Below are estimated Vickers hardness, density and maximum zone-centre phonon frequency without LO shift of 7 crystals that contain phosphorus, calculated with PET-OMAD-S using UPET.

| crystal | estimated Vickers hardness (GPa) | density (g/cm³) | max. phonon at Γ, no LO shift (cm⁻¹) |
|---|---|---|---|
| Al2In2SbAs2P (C2) | 4 | 4.67 | 405.6 |
| AlIn3Sb3P (P3m1) | 3 | 5.18 | 307.6 |
| Ga6SbAs2P3 (P3m1) | 5 | 4.87 | 355.7 |
| Al2GaAs2P (P3m1) | 6 | 3.83 | 416.6 |
| Al5AsP4 (I-4m2) | 6 | 2.65 | 465.7 |
| Al2BP3 (P3m1) | 8 | 2.51 | 698.6 |
| In3AsP2 (Imm2) | 4 | 5.06 | 324.2 |

The density ranges from 2.51 g/cm³ for Al2BP3 to 5.18 g/cm³ for AlIn3Sb3P. The maximum zone-centre phonon frequency without LO shift and the density put the crystals in exactly opposite order. Mean density: 4.97 g/cm³ for the 3 crystals that contain indium, 3.46 g/cm³ for the others.